We have now calculated the longitudinal speed of sound, Debye temperature and density for 10 crystals that contain phosphorus, using optB88-vdW in SIESTA 5.4.2, and the results are collected in the table.

```
crystal            longitudinal speed of sound (km/s)  elastic Debye temperature (K)  density (g/cm³)
B2PN (P-4m2)                                    12.62                        1290.36            3.090
Al4PN3 (Cm)                                      9.31                         746.92            2.880
Y2PN (P4/mmm)                                    6.70                         505.85            4.870
GaBAsP (R3m)                                     6.44                         496.80            4.352
La2PN (P4/mmm)                                   5.26                         356.85            5.668
InBSbP (R3m)                                     4.95                         337.41            5.072
InP (zinc blende)                                4.72                         286.75            4.506
GaInSbP (R3m)                                    4.27                         261.53            4.908
Cd2SnPbP4 (I-4)                                  4.02                         237.15            5.086
CdPbP2 (I-42d)                                   3.80                         220.96            5.586
```

Where the density is higher, the Debye temperature is usually lower. The trend does not hold for La2PN compared with GaInSbP. With 5.668 g/cm³ against 4.908 g/cm³, La2PN has the higher density, but its Debye temperature of 356.85 K is higher than that of GaInSbP, which is 261.53 K.